**Computed values of minimum direct gap and lattice parameter a for crystals of space group P4/nmm**

In the following table I have gathered the minimum direct gap and lattice parameter a of 9 crystals of space group P4/nmm, which were obtained from LDA calculations carried out in Quantum ESPRESSO.

| crystal | minimum direct gap (eV) | a (Å) |
|---|---|---|
| NaZnAs | 0.46 | 4.0627 |
| NaZnP | 0.81 | 3.9488 |
| BaCdPF | 0.94 | 4.2561 |
| BaCuSeF | 1.27 | 4.1246 |
| KMgSb | 1.30 | 4.6971 |
| ZnSe | 1.48 | 3.9839 |
| PbO | 2.18 | 3.9412 |
| BaHI | 2.25 | 4.6221 |
| CaClF | 5.33 | 3.7800 |

Knowing the minimum direct gap of a crystal in this table does not give a clear indication of its lattice parameter a. The minimum direct gap ranges from 0.46 eV for NaZnAs, which has the smallest minimum direct gap, up to 5.33 eV for CaClF, which has the largest minimum direct gap. The mean minimum direct gap of the other crystals is 2.21 eV, while the 3 that contain zinc reach a mean of 0.92 eV.